Minimum direct gaps of crystals of four elements

Calculations with PBEsol in SIESTA were carried out for 14 crystals of four elements. The table lists the resulting minimum direct gaps. Structural relaxation had been done separately, with PBE. No calculation was needed for the mean atomic mass, which followed from the formula.

| crystal | mean atomic mass (u) | minimum direct gap (eV) |
|---|---|---|
| Y2Sc4InN7 (R3m) | 40.75 | 0.90 |
| BaTi2PbO6 (Fm-3m) | 53.63 | 1.78 |
| Cs2PtI3Cl3 (R3m) | 105.33 | 1.14 |
| K2MgGeO4 (F-43m) | 29.89 | 2.38 |
| LiMn2InTe4 (I-42m) | 92.75 | 1.53 |
| LiZr2BiO6 (P4/mmm) | 49.44 | 2.31 |
| Li2NbBiO6 (R-3) | 41.18 | 1.44 |
| Li2TaNbO6 (C2) | 38.37 | 3.84 |
| Pb4TeSeS2 (R3m) | 137.44 | 0.56 |
| Al3GaAs3P (R3m) | 50.80 | 1.34 |
| HfTiPb2S6 (Pmm2) | 83.31 | 1.01 |
| Sr2TiSnO6 (Pmm2) | 43.78 | 2.80 |
| Li2TaNbO6 (Pmm2) | 38.37 | 1.86 |
| Li2TaNbO6 (R3) | 38.37 | 3.42 |

The upper end of the minimum direct gap range was 3.84 eV, for Li2TaNbO6 (C2). The lower end was 0.56 eV, for Pb4TeSeS2. In most cases, the crystals with the larger minimum direct gap showed the lower mean atomic mass. BaTi2PbO6 and Y2Sc4InN7 went against this trend. BaTi2PbO6 had the larger minimum direct gap of the two (1.78 eV against 0.90 eV), yet its mean atomic mass was higher: 53.63 u against 40.75 u. The mean minimum direct gap was 3.04 eV among the 3 crystals that contain tantalum and 1.56 eV among the rest.